# Results for crystals that contain oxygen: maximum atomic spin moment and formation energy

The table below lists the maximum atomic spin moment and formation energy of 16 crystals that contain oxygen, calculated with PBE+U in VASP 6.6.1. Unlike the other columns, the mean atomic mass comes straight from the formula and not from the calculations.

```
crystal      structure  max. spin moment of an atom (μB)  mean atomic mass (u)  formation energy (eV/atom)
GdVO4         I4_1/amd                               6.8                 45.36                      −3.174
RbTi3FeO8           Cm                               4.3                 31.76                      −2.999
Ba3Fe2O5F2      I4/mmm                               4.2                 53.47                      −2.835
Na2V2B2O7        P-31c                               1.9                 21.65                      −2.489
Sr3Ni2O5            Cm                               1.8                 46.02                      −2.219
SrV4Ni3O12         P-1                               1.8                 32.97                      −2.164
V5Zn3Fe4O16      P-4m2                               4.2                 33.22                      −2.064
Sr2CaNi3O6        Fmmm                               1.7                 40.62                      −1.987
Mn7Fe4CuO16       C222                               4.5                 33.12                      −1.839
Mn2CoSb2O8      P2_1/c                               4.6                 41.56                      −1.733
VNiCuO4           Cmcm                               1.8                 33.88                      −1.668
Ga2Ni2Bi2O9       Pbam                               1.3                 54.59                      −1.612
Fe3TeO6            R-3                               3.8                 39.11                      −1.591
Fe2HgAs4O14        P-1                               4.3                 39.81                      −1.579
MnAg2C2O6       P2_1/c                               4.6                 35.52                      −1.459
FeAg5O4           Aea2                               4.2                 65.92                      −0.548
```

Of all crystals in the table, GdVO4 has the largest maximum atomic spin moment (6.8 μB), and Ga2Ni2Bi2O9 has the smallest maximum atomic spin moment (1.3 μB). The maximum atomic spin moment and the mean atomic mass vary here without any evident relation to each other. If you split the table into the 5 crystals that contain nickel and the rest, the mean maximum atomic spin moment is 1.7 μB for the first group and 4.3 μB for the second.